The elastic constant C12 and volume per atom in this table come from PET-OMat-S calculations in UPET and cover 12 crystals of three elements.

```
crystal   structure  C12 (GPa)  volume per atom (Å³)
Ta2Nb3C5      P-6m2      179.4                 11.70
CoNi6Pt        R-3m      163.1                 11.57
YInP2          R-3m       54.0                 22.09
Sc3In2N5     I4/mmm       64.4                 12.15
BSbP2          P3m1       21.6                 19.01
NiPdSn2       P-3m1       97.5                 19.07
Al6Cu2Pt      P-3m1       74.1                 16.57
FeNi6Pt       Fm-3m      146.1                 11.62
Zn5NiCu4     P4/mmm       74.1                 12.77
NiPt2Rh        P3m1      167.5                 14.30
GaAuBi2        P3m1       32.8                 33.58
InAlSb2         R3m       29.5                 33.25
```

The highest elastic constant C12 in the table belongs to Ta2Nb3C5 (179.4 GPa), the lowest to BSbP2 (21.6 GPa). As a rule, the larger the volume per atom, the lower the elastic constant C12, although the trend is not strict. One exception is NiPdSn2: its volume per atom is larger than that of Sc3In2N5 (19.07 Å³ against 12.15 Å³), yet its elastic constant C12 is higher (97.5 GPa against 64.4 GPa).